This table covers 10 crystals of two elements. Its columns give the band gaps. The numbers come from TASK calculations run in VASP. The crystal structures were relaxed before these calculations. This was done with another method, r2SCAN+rVV10. The mean atomic mass was not computed by the program. It is simply worked out from the formula.

```
crystal           band gap (eV)  mean atomic mass (u)
HgS (rock salt)           0.000                   116
Ga2Se3 (Pnma)             2.191                    75
BN (P6_3/mmc)             5.833                    12
Sb2Se3 (Pnma)             1.558                    96
PbS (P4/nmm)              1.450                   120
PbS (rock salt)           1.440                   120
As2Se3 (Pnma)             1.242                    77
CaO (rock salt)           5.276                    28
SnS (Cmcm)                0.823                    75
ReTe2 (P6_3/mmc)          0.000                   147
```

A pattern appears when we sort by band gap. As the band gap becomes larger, the mean atomic mass mostly becomes lower. Some crystals may break the pattern. Be careful with this trend. For PbS (P4/nmm), the band gap is 1.450 eV and the mean atomic mass is 120 u. For SnS, the band gap is 0.823 eV and the mean atomic mass is 75 u. Here the larger band gap comes with a mean atomic mass that is higher. Take the 4 crystals that contain sulfur. Their band gap averages 0.928 eV. The other crystals average 2.683 eV.